Crystals that contain tin: density and formation energy

Below you'll find 13 crystals that contain tin with their density and formation energy. These are calculated values. The method was SCAN+rVV10, run in VASP.

| crystal | density (g/cm³) | formation energy (eV/atom) |
|---|---|---|
| CoSnPb (Ima2) | 11.249 | 0.2319 |
| NiAuPdSn (P3m1) | 11.368 | −0.0792 |
| SnSe (CsCl type) | 6.720 | −0.0821 |
| NiAuSnSb (P3m1) | 10.682 | −0.2583 |
| CdSnSe2 (P4/mmm) | 6.537 | −0.4634 |
| CdSnPb2Se4 (R3m) | 7.453 | −0.5120 |
| ZrSn3Se8 (P-3m1) | 5.651 | −0.5977 |
| PdSnS (Pca2_1) | 7.406 | −0.6155 |
| CsSnBr3 (Pnma) | 4.540 | −1.5069 |
| CaSn2PbO6 (P4/mmm) | 7.308 | −1.9941 |
| Mg2GeSnO6 (C2/m) | 5.641 | −2.2851 |
| ScTaSn2O6 (Fm-3m) | 7.022 | −2.4657 |
| Si2SnO6 (C2) | 3.682 | −2.5560 |

Crystals with a higher formation energy mostly have a higher density as well. It is a tendency, not a strict rule. SnSe and CdSnPb2Se4 go against this. SnSe has the higher formation energy, −0.0821 eV/atom against −0.5120 eV/atom. Yet its density is lower, 6.720 g/cm³ against 7.453 g/cm³. NiAuPdSn comes out with the highest density, 11.368 g/cm³. At the other end is Si2SnO6, with 3.682 g/cm³.